Using CP2K and PBE, we determined the maximum atomic spin moment and gap between filled and empty levels of 11 point defects in crystals that contain scandium. The table summarizes these results. All calculations used structures previously relaxed with PBEsol.

\begin{tabular}{lrrrr}
\hline
crystal & crystal structure & defect & max. spin moment of an atom (μB) & gap between filled and empty levels (eV) \\
\hline
Sc2GaIn2N5 & R3m & N interstitial, cell of 31 atoms & 0.31 & 0.00 \\
Sc4AlN5 & R-3m & Hg-doped, cell of 40 atoms & 0.14 & 0.00 \\
ScAlO3 & R3c & 12.5\% Pb & 0.54 & 0.39 \\
Sc2CS & R3m & C vacancy, cell of 27 atoms & 0.65 & 0.00 \\
Y2ScAlN4 & P-42m & Sc vacancy, cell of 31 atoms & 0.58 & 0.00 \\
LaScTa2O8 & Cm & N-doped, cell of 24 atoms & 0.80 & 0.87 \\
ScAlCdO4 & R3m & Cd-on-Sc antisite, cell of 28 atoms & 0.15 & 0.00 \\
MgScGaSnN4 & Pm & Si-doped, cell of 32 atoms & 0.70 & 0.52 \\
ScZnAlO4 & R3m & Ag-doped, cell of 28 atoms & 0.38 & 0.12 \\
ScAlN2 & Cm & Fe-doped, +1.5\% biaxial strain in the (10-10) plane, cell of 36 atoms & 3.83 & 1.28 \\
ScAl2In3N6 & Cm & N interstitial, cell of 37 atoms & 0.65 & 0.50 \\
\hline
\end{tabular}

A larger maximum atomic spin moment was, as a rule, accompanied by a larger gap between filled and empty levels. The comparison of the C vacancy in Sc2CS with Ag-doped ScZnAlO4 ran counter to this: a maximum atomic spin moment of 0.65 μB against 0.38 μB came with a gap between filled and empty levels of 0.00 eV against 0.12 eV, so the gap between filled and empty levels of the C vacancy in Sc2CS was smaller.